In the table, calculated values of the densities of states near the Fermi level are given for 7 crystals that contain selenium. The calculations were performed with CP2K at the PBE level. The geometries used were obtained from a preceding relaxation with PBE+D3(BJ). The mean atomic mass is not a result of the calculations but follows directly from the chemical formula.

```
crystal,structure,DOS within 0.2 eV of the Fermi level (states/eV per atom),mean atomic mass (u)
LiTi3Se6,P-3m1,0.42,62.44
TiSeS,P2/m,0.24,52.97
WSe3,ReO3 type,0.69,105.19
ZrTeSe,P-6m2,0.42,99.27
TiSe2,CdI2 type,0.31,68.60
LiMo3Se6,P-3m1,0.53,76.86
NbMoSe4,P-6m2,0.46,84.12
```

Crystals with a higher density of states near the Fermi level tend to have a higher mean atomic mass as well. Not every pair fits. For LiMo3Se6 the density of states near the Fermi level is 0.53 states/eV per atom and the mean atomic mass is 76.86 u. For ZrTeSe they are 0.42 states/eV per atom and 99.27 u. The mean atomic mass of LiMo3Se6 is lower, although its density of states near the Fermi level is higher. The density of states near the Fermi level ranges from 0.24 states/eV per atom for TiSeS to 0.69 states/eV per atom for WSe3.